**Table of surface energy and mean nearest-neighbour distance for films that contain germanium**

For 20 films that contain germanium I calculated the surface energy and mean nearest-neighbour distance with PET-OMat-S, running the calculations in UPET. The results are in the table that follows.

| crystal | crystal structure | film | surface energy (J/m²) | mean nearest-neighbour distance (Å) |
|---|---|---|---|---|
| CaMgGe(110) | half-Heusler | 14.4 Å | 0.7 | 2.8673 |
| ZrSiGe(010) | Fdd2 | 11.4 Å | 1.4 | 2.6495 |
| WMoSi2Ge2(110) | C2/m | 12.2 Å | 1.7 | 2.6059 |
| MoSiGe(110) | I4mm | 7.0 Å | 1.7 | 2.5979 |
| TiSiGe(010) | Fdd2 | 10.8 Å | 1.5 | 2.5675 |
| VWSi2Ge2(010) | Cmmm | 8.0 Å | 1.6 | 2.5422 |
| PtGe2(010) | Pnnm | 9.4 Å | 0.9 | 2.5173 |
| LaFeGe3(100) | I4mm | 8.6 Å | 1.0 | 2.5146 |
| PdRuGe2(100) | P2_1 | 4.9 Å | 0.9 | 2.5089 |
| Ti2SiGe(010) | P-6m2 | 7.0 Å | 1.4 | 2.4733 |
| NiPdGe2(100) | Pmn2_1 | 8.8 Å | 1.1 | 2.4059 |
| CoPtSiGe(100) | P2_1 | 9.5 Å | 0.7 | 2.3769 |
| NiRuSiGe(001) | P2_1 | 13.9 Å | 1.8 | 2.3702 |
| NiGe(010) | Pnma | 3.4 Å | 1.1 | 2.3540 |
| CoNiSiGe(100) | P2_1 | 9.2 Å | 1.1 | 2.2955 |
| Si4GeC(010) | Imm2 | 3.7 Å | 1.0 | 2.1946 |
| Si3Ge4C(010) | Cm | 9.4 Å | 0.8 | 2.1730 |
| MgGeN2(11-20) | R-3m | 4.4 Å | 2.1 | 2.0059 |
| Si2GeC(11-20) | R3m | 5.2 Å | 0.7 | 2.0014 |
| SiGeO4(010) | Cmmm | 15.3 Å | 0.9 | 1.8159 |

I find the largest mean nearest-neighbour distance for CaMgGe(110), 2.8673 Å, and the smallest for SiGeO4(010), 1.8159 Å. There is no clear tendency linking the mean nearest-neighbour distances and the surface energies of these crystals. I find almost the same mean nearest-neighbour distance for VWSi2Ge2(010) and PdRuGe2(100), 2.5422 Å against 2.5089 Å, while the surface energy differs clearly: 1.6 J/m² against 0.9 J/m².